Bulk modulus, volume per atom and shear modulus of crystals of space group C2/m

For 9 crystals of space group C2/m, the table gives the bulk modulus, volume per atom and shear modulus, as calculated with PBE in Quantum ESPRESSO 7.5.

```
crystal    bulk modulus (GPa)  volume per atom (Å³)  shear modulus (GPa)
Sc5AlN6                   203                 11.03                  152
Ge2N2O                    185                 10.65                  114
ScInN2                    178                 12.25                  105
Y2ScInN4                  165                 13.49                   99
AlInCu2O4                 141                 12.17                   54
Li2AlGaO4                 132                  8.69                   83
Na2ZnGeO4                 110                 10.81                   62
Ta2S5                      28                 31.08                   13
RbKLa2Te4                  24                 40.70                   14
```

The highest bulk modulus belongs to Sc5AlN6, at 203 GPa. The lowest belongs to RbKLa2Te4, at 24 GPa. In most cases, the crystal with the higher bulk modulus also has the higher shear modulus. Counterexample: AlInCu2O4 and Li2AlGaO4. Bulk modulus: 141 GPa and 132 GPa. Shear modulus: 54 GPa and 83 GPa. So AlInCu2O4 has the higher bulk modulus and yet the lower shear modulus. Average bulk modulus of the 4 crystals that contain nitrogen: 183 GPa. Of the others: 87 GPa.